## Values of change in volume per atom, substitution energy and distance to the site's neighbours for sulfur-doped crystals

Each of the 8 sulfur-doped crystals below is given with its change in volume per atom, substitution energy and distance to the site's neighbours. These were calculated with SevenNet-l3i5+D3(BJ) in SevenNet 0.13.0.

```
crystal      crystal structure                                                              defect  change in volume (%)  substitution energy (eV)  mean distance to neighbours (Å)
LiHF2                     R-3m                                           S-doped, cell of 32 atoms                 6.761                       5.6                             1.35
CaCl2                     R-3m                                           S-doped, cell of 48 atoms                -4.983                       2.6                             2.67
BaIF                    P4/nmm                                           S-doped, cell of 24 atoms                -0.807                       2.0                             3.92
BaSi6N8                   Imm2                                           S-doped, cell of 30 atoms                 3.118                       1.3                             2.11
InAlN2                    P3m1                                           S-doped, cell of 48 atoms                 2.449                      -0.2                             2.40
BP                       I-4m2  S-doped, +1.6% biaxial strain in the (001) plane, cell of 32 atoms                 0.417                      -0.3                             2.02
Ga4In3As2P5                 Cm                                           S-doped, cell of 28 atoms                -0.309                      -0.6                             2.52
MgScGaSnN4                  Pm                                           S-doped, cell of 32 atoms                 3.371                      -1.0                             2.42
```

In general, the larger the distance to the site's neighbours, the smaller the change in volume per atom. This does not hold for S-doped MgScGaSnN4 and S-doped BP. S-doped MgScGaSnN4 has the larger distance to the site's neighbours of the two, 2.42 Å against 2.02 Å. Its change in volume per atom of 3.371 % is larger than the 0.417 % of S-doped BP. S-doped LiHF2 has the largest change in volume per atom in the table, 6.761 %. S-doped CaCl2 has the smallest change in volume per atom, -4.983 %. The defects are neutral. Their energies are for atoms exchanged with the pure elements.